### Calculated distance to the site's neighbours and change in volume per atom of point defects in crystals that contain selenium

For 15 point defects in crystals that contain selenium, the distance to the site's neighbours and change in volume per atom were calculated in MACE at the MACE-MPA-0+D3(BJ) level and are listed in the table.

```
crystal	crystal structure	defect	mean distance to neighbours (Å)	change in volume (%)
Cd3TeSeS	Cm	As-doped, cell of 24 atoms	2.5709	-1.40
Sb2TeSeS	P2/m	Pb-doped, cell of 40 atoms	3.0869	0.76
Zn3SeS2	P3m1	12.5% N	1.9755	-3.83
InCuSe2	I-42d	25% Fe	2.4048	0.56
Sn4SeS7	Pm	N-doped, cell of 24 atoms	2.2011	-1.97
W2Te2SeS	P3m1	12.5% Sb	2.7492	0.68
GaInSe2	P-6m2	Zn-doped, cell of 32 atoms	2.5193	-0.63
ZrHfSeS3	P3m1	Sb-doped, cell of 36 atoms	2.9283	0.12
Mo4Te2Se3S3	P3m1	25% Sb	2.6235	4.27
SbAs3Te3Se3	P1	Sn-doped, cell of 30 atoms	2.9708	0.83
Zn2CdSe3	P3m1	12.5% Al	2.4430	0.03
ZrSn4Se2S8	P3m1	25% Bi	2.7741	1.09
HfSeS	P3m1	11.1% Ga, +1% biaxial strain in the (0001) plane	2.5817	-0.75
Se	P3_221	11.1% Sb, +1.6% biaxial strain in the (0001) plane	2.6933	1.59
WMoSeS3	P3m1	Fe-doped, cell of 24 atoms	2.2909	-0.14
```

Sorting by change in volume per atom roughly sorts by distance to the site's neighbours too: a larger change in volume per atom mostly goes with a larger distance to the site's neighbours. Compare InCuSe2 with 25% Fe and HfSeS with 11.1% Ga: the change in volume per atom of InCuSe2 with 25% Fe is larger (0.56 % against −0.75 %), while its distance to the site's neighbours of 2.4048 Å is smaller than the 2.5817 Å of HfSeS with 11.1% Ga. A further case is Mo4Te2Se3S3 with 25% Sb against Pb-doped Sb2TeSeS: change in volume per atom of 4.27 % for Mo4Te2Se3S3 with 25% Sb and 0.76 % for Pb-doped Sb2TeSeS, so Mo4Te2Se3S3 with 25% Sb has the larger change in volume per atom, whereas the distance to the site's neighbours of Mo4Te2Se3S3 with 25% Sb is smaller (2.6235 Å against 3.0869 Å). Crystals that contain tellurium (5 of them) average 2.8003 Å in distance to the site's neighbours, compared with 2.4812 Å for the remaining entries.